Formation energy and effective hole mass for crystals of four elements

This table lists formation energy and effective hole mass for 17 crystals of four elements. All values were calculated with LDA in VASP.

```
crystal,structure,formation energy (eV/atom),hole mass (mₑ)
Ba2HfTiO6,P4/mmm,-3.653,1.2
NaAg2PS4,I-42m,-0.499,0.6
ZrSiN2O,Cm,-2.033,1.4
Al4Sb2AsP,I-4,-0.314,0.2
LuAlGa2S6,R3,-1.129,1.0
Zn2AlAgS4,I-42m,-0.861,0.5
Sc6GaInN8,Immm,-1.739,0.3
ScAl2BiO6,I-42m,-3.006,1.0
TiSnPb2O6,Pmm2,-2.204,0.5
BaCaZr2O6,Fm-3m,-3.595,1.2
SiGeSn6O16,Pmmm,-2.139,1.4
LaAl2BiO6,R32,-3.141,1.7
Al4SbAs2P,R3m,-0.374,0.3
ZrSnPb2O6,R3m,-2.307,0.8
MgZn2CdO4,I4/mmm,-1.838,0.7
YSc2In2N5,R3m,-1.331,0.4
Rb2LiBiCl6,P4/mmm,-1.674,0.2
```

The formation energy ranges from −3.653 eV/atom for Ba2HfTiO6 to −0.314 eV/atom for Al4Sb2AsP. Where the effective hole mass is larger, the formation energy is usually lower. LuAlGa2S6 and TiSnPb2O6 run against this tendency. The effective hole mass of LuAlGa2S6 is larger, at 1.0 mₑ against 0.5 mₑ. Yet its formation energy is higher, at −1.129 eV/atom against −2.204 eV/atom.